**Films with (100) faces, calculated electron affinity and ionisation energy**

Calculated values (optB88-vdW, SIESTA 5.4.2) of the electron affinity and ionisation energy for 10 films with (100) faces follow. The geometries come from a prior relaxation with r2SCAN.

```json
[
  {"crystal": "Sr2TiSnO6(100)", "crystal structure": "P4/mbm", "film": "8.5 Å", "electron affinity (eV)": 3.91, "ionisation energy (eV)": 6.1},
  {"crystal": "LiC(100)", "crystal structure": "Immm", "film": "5.4 Å", "electron affinity (eV)": 2.56, "ionisation energy (eV)": 6.0},
  {"crystal": "YClO(100)", "crystal structure": "P4/nmm", "film": "9.7 Å", "electron affinity (eV)": 1.60, "ionisation energy (eV)": 6.0},
  {"crystal": "Mg2Cd2HgTeSe4(100)", "crystal structure": "C2", "film": "9.7 Å", "electron affinity (eV)": 4.85, "ionisation energy (eV)": 6.0},
  {"crystal": "NaNiO2(100)", "crystal structure": "C2/m", "film": "10.1 Å", "electron affinity (eV)": 5.29, "ionisation energy (eV)": 5.4},
  {"crystal": "AlGa4As5(100)", "crystal structure": "Imm2", "film": "6.0 Å", "electron affinity (eV)": 4.77, "ionisation energy (eV)": 5.2},
  {"crystal": "AlIn2As3(100)", "crystal structure": "I-4m2", "film": "6.3 Å", "electron affinity (eV)": 4.60, "ionisation energy (eV)": 5.1},
  {"crystal": "Ge(100)", "crystal structure": "P4_32_12", "film": "14.8 Å, H-capped", "electron affinity (eV)": 4.06, "ionisation energy (eV)": 5.0},
  {"crystal": "AlGa2Sb3(100)", "crystal structure": "Imm2", "film": "8.7 Å", "electron affinity (eV)": 3.88, "ionisation energy (eV)": 4.7},
  {"crystal": "LaZnSbO(100)", "crystal structure": "P4/nmm", "film": "6.3 Å", "electron affinity (eV)": 2.54, "ionisation energy (eV)": 2.8}
]
```

Here ionisation energy and electron affinity vary without a clear connection.